Calculated substitution energy, distance to the site's neighbours and density of states near the Fermi level for point defects in crystals that contain copper

Calculations with PBE in the unnamed code provide the substitution energy, distance to the site's neighbours and density of states near the Fermi level of the 16 point defects in crystals that contain copper compiled below.

| crystal | crystal structure | defect | substitution energy (eV) | mean distance to neighbours (Å) | DOS within 0.4 eV of the Fermi level (states/eV per atom) |
|---|---|---|---|---|---|
| BaZnCuAs2 | I-4m2 | Hf-doped, cell of 25 atoms | 1.557 | 3.78 | 0.3 |
| Y2Ga8Cu | P4/mmm | Al-doped, cell of 33 atoms | 0.212 | 3.03 | 0.4 |
| In4CuAg | I422 | Mg-doped, cell of 24 atoms | 0.083 | 2.94 | 0.4 |
| AlCu | C2/m | In-doped, cell of 30 atoms | 0.649 | 2.84 | 0.2 |
| Al3Cu2 | P-3m1 | Ge-doped, +1.6% biaxial strain in the (0001) plane, cell of 45 atoms | 0.731 | 2.80 | 0.3 |
| Al4CoCu2Ir | Cmm2 | Fe-doped, cell of 32 atoms | 0.331 | 2.73 | 0.1 |
| Cu5Au2Pd | P4/mmm | Ag-doped, cell of 32 atoms | 0.358 | 2.72 | 0.3 |
| ScCu | CsCl type | W-doped, cell of 32 atoms | 2.272 | 2.68 | 0.9 |
| Al4CuIr | R-3m | Ag-doped, cell of 24 atoms | 2.054 | 2.66 | 0.4 |
| Cu3AuSn4 | P2/m | Al-doped, cell of 32 atoms | −0.069 | 2.66 | 0.4 |
| Al3NiCu | P3m1 | Pd-doped, cell of 45 atoms | −0.216 | 2.63 | 0.2 |
| FeCu2GeS4 | I-42m | Sb-doped, cell of 32 atoms | 1.071 | 2.55 | 0.4 |
| LaCu2Si2 | I4/mmm | Zn-doped, cell of 25 atoms | 0.173 | 2.50 | 0.2 |
| LaCu2Ge2 | I4/mmm | Ru-doped, cell of 25 atoms | 0.152 | 2.47 | 0.4 |
| La2CuO4 | Cmce | Ag-doped, cell of 28 atoms | 1.494 | 2.17 | 0.1 |
| CuO | P4_2/mmc | N-doped, cell of 32 atoms | 2.606 | 1.91 | 0.6 |

Sorting the crystals by distance to the site's neighbours does not produce any clear ordering in substitution energy. The defects are neutral, and their energies refer to atoms exchanged with the pure elements.